For 15 crystals of space group I-4m2 that contain oxygen, we calculated the mean nearest-neighbour distance, density, effective hole mass and band gap with PBEsol, using the unnamed code. The results are collected in the table below. Keep in mind that a calculation like this cannot tell whether each of these crystals can be made, and some are known only on paper.

| crystal | mean nearest-neighbour distance (Å) | density (g/cm³) | hole mass (mₑ) | band gap (eV) |
|---|---|---|---|---|
| LuScTa2O8 | 1.8943 | 7.32 | 1.5 | 3.986 |
| SrCu4PbO4 | 1.9493 | 7.03 | 0.8 | 1.325 |
| Th2SiGeO8 | 1.8122 | 6.94 | 1.4 | 4.366 |
| La3Si2N3O4 | 2.0903 | 6.88 | 1.1 | 1.109 |
| TaSbO4 | 2.0241 | 6.79 | 0.6 | 0.598 |
| ZrHfGe2O8 | 1.8124 | 6.44 | 2.3 | 4.226 |
| LaTaSiGeO8 | 1.7877 | 6.25 | 1.2 | 3.154 |
| HfTiSiSnO8 | 1.8175 | 6.12 | 1.4 | 2.688 |
| SiGeSn2O8 | 1.7607 | 5.81 | 2.8 | 1.653 |
| LuScNb2O8 | 1.8910 | 5.53 | 1.4 | 3.587 |
| NbGaO4 | 1.9632 | 5.16 | 1.2 | 1.828 |
| LuScV2O8 | 1.7840 | 5.13 | 5.3 | 2.745 |
| Li2ScInO4 | 2.1231 | 4.71 | 0.8 | 2.978 |
| Ti2SiGeO8 | 1.7327 | 4.46 | 2.0 | 2.777 |
| ScNbO4 | 1.9860 | 4.29 | 1.8 | 2.086 |

As a rule, the effective hole mass tends to be smaller where the mean nearest-neighbour distance is larger. An example that does not fit is ScNbO4, whose mean nearest-neighbour distance (1.9860 Å) is larger than that of LaTaSiGeO8 (1.7877 Å), although its effective hole mass (1.8 mₑ) is larger than that of LaTaSiGeO8 (1.2 mₑ).